**Results for crystals of space group Fddd: density and mean nearest-neighbour distance**

This table holds calculated density and mean nearest-neighbour distance for 18 crystals of space group Fddd. The calculations were done in the unnamed plane-wave code at the PBEsol level. Unlike the other columns, the mean atomic mass is taken from the formula, not from the calculations.

| crystal | density (g/cm³) | mean nearest-neighbour distance (Å) | mean atomic mass (u) |
|---|---|---|---|
| ZrSi2 | 5.0 | 2.643 | 49.13 |
| In2Ru | 10.2 | 2.776 | 110.24 |
| Nb | 8.7 | 2.727 | 92.91 |
| In2Co | 9.0 | 2.646 | 96.19 |
| Mo | 10.2 | 2.624 | 95.95 |
| WSi2 | 10.0 | 2.580 | 80.00 |
| TaSi2 | 9.1 | 2.537 | 79.04 |
| NaH2N | 1.4 | 1.380 | 9.75 |
| Cs2NbCuSe4 | 4.7 | 2.720 | 92.27 |
| Li2SO4 | 2.6 | 1.633 | 15.71 |
| Al2Ru | 6.3 | 2.566 | 51.68 |
| NbSn2 | 8.3 | 2.870 | 110.11 |
| V | 6.5 | 2.404 | 50.94 |
| TiGe2 | 6.9 | 2.609 | 64.38 |
| NbSi2 | 5.7 | 2.545 | 49.69 |
| Ti | 4.8 | 2.736 | 47.87 |
| VPdPt | 13.9 | 2.660 | 117.48 |
| Ag2SO4 | 5.5 | 1.720 | 44.54 |

As a rule, the mean atomic mass is higher where the mean nearest-neighbour distance is larger, though the rule is not strict. The tendency does not hold for Ti and WSi2. With 2.736 Å against 2.580 Å, Ti has the larger mean nearest-neighbour distance, but with 47.87 u against 80.00 u, its mean atomic mass is lower. The largest mean nearest-neighbour distance in the table belongs to NbSn2, at 2.870 Å. The smallest belongs to NaH2N, at 1.380 Å. Although TiGe2 and VPdPt agree closely in mean nearest-neighbour distance (2.609 Å, 2.660 Å), they differ clearly in mean atomic mass (64.38 u, 117.48 u).